### Computed density of states near the Fermi level, volume per atom, density and formation energy of crystals of space group R-3m

PBE calculations with VASP 6.6.1 were performed for 11 crystals of space group R-3m, and the resulting density of states near the Fermi level, volume per atom, density and formation energy are given in the table.

```
crystal,DOS within 0.2 eV of the Fermi level (states/eV per atom),volume per atom (Å³),density (g/cm³),formation energy (eV/atom)
ZnP3,0.50,17.34,3.79,0.0411
CoNiSi4,0.19,12.99,4.90,-0.4436
Li4Tl2SeC,0.27,19.17,5.71,0.0389
Cd2PI,0.21,26.31,6.04,-0.1925
ZnSnTe2,0.31,28.09,6.49,-0.2150
Nb5Al2C3,0.33,13.97,6.59,-0.6131
TiIn,1.14,20.12,6.71,-0.0013
Al4NiRhMo2,1.11,14.12,6.78,-0.3013
TiMoN2,0.56,9.85,7.24,-0.9496
ZrNb4C2N3,0.42,11.30,7.77,-0.9215
Hf4MoN5,0.41,11.37,12.85,-1.4286
```

The densities range from 3.79 g/cm³ for ZnP3 to 12.85 g/cm³ for Hf4MoN5. Crystals with a higher formation energy tend to show a lower density. An exception is provided by TiIn and CoNiSi4: TiIn has the higher formation energy (-0.0013 eV/atom against -0.4436 eV/atom), yet its density is higher (6.71 g/cm³ against 4.90 g/cm³). Another deviation is observed for Al4NiRhMo2 relative to Nb5Al2C3. The formation energy of Al4NiRhMo2 is higher, at -0.3013 eV/atom compared with -0.6131 eV/atom, whereas its density is higher, at 6.78 g/cm³ compared with 6.59 g/cm³. A mean density of 9.29 g/cm³ is found for the 3 crystals that contain nitrogen, and of 5.88 g/cm³ for the others.